## Overview of basal-plane thermal expansion coefficient at 300 K, bulk modulus and maximum zone-centre phonon frequency without LO shift for crystals of space group R3m that contain arsenic

Here we collect 10 crystals of space group R3m that contain arsenic and their basal-plane thermal expansion coefficient at 300 K, bulk modulus and maximum zone-centre phonon frequency without LO shift. Every value was calculated with PBEsol, using VASP 6.6.1.

```
crystal    basal-plane thermal expansion coefficient at 300 K (×10⁻⁶/K)  bulk modulus (GPa)  max. phonon at Γ, no LO shift (cm⁻¹)
InBAs2                                                             3.09               72.44                                   621
GaBAs2                                                             6.64               91.82                                   639
Ga4SbAs2P                                                          6.64               65.94                                   351
AlBAs2                                                             6.22               90.34                                   631
Al3BAs4                                                            6.35               79.16                                   625
InBAsN                                                             5.96              121.05                                   945
GaInAs2                                                            6.37               60.64                                   245
GaTlAsP                                                            6.33               60.77                                   331
Ga4AsP3                                                            5.50               80.92                                   374
Ga3AlAs4                                                           5.84               70.25                                   367
```

The basal-plane thermal expansion coefficient at 300 K shows no steady trend as we step down the group: AlBAs2 6.22 ×10⁻⁶/K, GaBAs2 6.64 ×10⁻⁶/K, InBAs2 3.09 ×10⁻⁶/K. We see no clear connection between the bulk modulus and the basal-plane thermal expansion coefficient at 300 K here. The mean basal-plane thermal expansion coefficient at 300 K is 5.14 ×10⁻⁶/K for the 3 crystals that contain indium and 6.22 ×10⁻⁶/K for all other crystals in the table.